Calculated band gaps of crystals of space group P3m1 that contain phosphorus

We calculated the band gaps of 6 crystals of space group P3m1 that contain phosphorus with PBEsol0 in PySCF 2.15.1 and give the results in the table. All structures used here come from an earlier relaxation with PBE. The column for mean atomic mass is taken from the formula alone.

```
crystal   mean atomic mass (u)  band gap (eV)
Al3As2P                  43.63           2.75
Al2GaP3                  36.10           2.91
Al3InP4                  39.96           2.83
Al3SbAsP                 51.43           1.68
Al3BiSbP                 73.78           0.81
Al2SbP                   51.67           1.32
```

The order by mean atomic mass is the exact reverse of the order by band gap for every crystal in the table.